### A table of volume per atom, Debye temperature and Poisson's ratio for crystals that contain chromium

Using MACE with MACE-MPA-0, I calculated the volume per atom, Debye temperature and Poisson's ratio of 10 crystals that contain chromium, and these are the values.

```
crystal,volume per atom (Å³),elastic Debye temperature (K),Poisson's ratio
CrRuAs2 (Pmc2_1),15.21,351,0.2788
NaCrS2 (R-3m),18.24,420,0.2712
TaCrO4 (Cmmm),11.27,549,0.2903
LiCrAsI (P3m1),22.43,211,0.3070
CrFeNiPt (Pmm2),12.86,386,0.2801
Ti2CrN3 (C2/c),9.10,731,0.2766
CrNi6Mo (P2_1/m),11.58,483,0.3038
TaCrCo (P3m1),13.63,312,0.3598
Hf2NbCr2N5 (R3m),10.38,506,0.3030
CrFeCoNi (Pmm2),11.15,490,0.2740
```

- The largest volume per atom I found is that of LiCrAsI (22.43 Å³). The smallest volume per atom is that of Ti2CrN3 (9.10 Å³).
- In general, where the Debye temperature is higher, the volume per atom tends to be smaller.
- One exception is NaCrS2: its Debye temperature is higher than that of TaCrCo (420 K against 312 K), yet its volume per atom is larger (18.24 Å³ against 13.63 Å³).